**Calculated maximum gap near the Fermi level and maximum atomic spin moment for point defects in crystals that contain oxygen**

For 14 point defects in crystals that contain oxygen, the table gives the maximum gap near the Fermi level and maximum atomic spin moment as calculated with PBE using SIESTA. Structural relaxation preceded these calculations and used r2SCAN.

<table>
<tr><th>crystal</th><th>crystal structure</th><th>defect</th><th>max. gap near the Fermi level (eV)</th><th>max. spin moment of an atom (μB)</th></tr>
<tr><td>Na6BrClO2</td><td>Fm-3m</td><td>Se-doped, cell of 40 atoms</td><td>2.23</td><td>0.22</td></tr>
<tr><td>CsIO3</td><td>R3m</td><td>I interstitial, cell of 36 atoms</td><td>1.54</td><td>0.49</td></tr>
<tr><td>Ga2CdO4</td><td>spinel</td><td>Ga vacancy, cell of 27 atoms</td><td>1.33</td><td>0.45</td></tr>
<tr><td>ScInSi2O7</td><td>C2</td><td>Cd-doped, cell of 44 atoms</td><td>3.62</td><td>0.14</td></tr>
<tr><td>Al2O3</td><td>R3m</td><td>Cd-doped, cell of 35 atoms</td><td>3.64</td><td>0.22</td></tr>
<tr><td>CaHClO</td><td>P6_3mc</td><td>12.5% P</td><td>3.01</td><td>0.68</td></tr>
<tr><td>WO3</td><td>Cmcm</td><td>H interstitial, cell of 33 atoms</td><td>0.94</td><td>0.88</td></tr>
<tr><td>Mg3ZnO4</td><td>Cmmm</td><td>Zn vacancy, cell of 31 atoms</td><td>3.77</td><td>0.22</td></tr>
<tr><td>SrMoO4</td><td>I4_1/a</td><td>Sr vacancy, cell of 23 atoms</td><td>3.06</td><td>0.53</td></tr>
<tr><td>Na2LiRh3O6</td><td>C2/m</td><td>Rh-on-Na antisite, cell of 36 atoms</td><td>0.36</td><td>1.39</td></tr>
<tr><td>LaYO3</td><td>P2/m</td><td>La vacancy, cell of 29 atoms</td><td>2.90</td><td>0.41</td></tr>
<tr><td>MgZn2O3</td><td>R3</td><td>Cu-doped, cell of 24 atoms</td><td>0.94</td><td>0.59</td></tr>
<tr><td>K2O</td><td>antifluorite</td><td>K vacancy, cell of 47 atoms</td><td>2.01</td><td>0.09</td></tr>
<tr><td>Na2SeO4</td><td>Fddd</td><td>Se-on-Na antisite, cell of 28 atoms</td><td>1.27</td><td>0.68</td></tr>
</table>

In most cases, a crystal with a larger maximum atomic spin moment has a smaller maximum gap near the Fermi level. One exception is CaHClO with 12.5% P. It has a larger maximum atomic spin moment than the Ga vacancy in Ga2CdO4, 0.68 μB against 0.45 μB, but a larger maximum gap near the Fermi level, 3.01 eV against 1.33 eV. For the 3 crystals that contain sodium, the mean maximum atomic spin moment comes to 0.76 μB. For the others it comes to 0.43 μB. The Rh-on-Na antisite in Na2LiRh3O6 has the largest maximum atomic spin moment in the table (1.39 μB). The smallest belongs to the K vacancy in K2O (0.09 μB).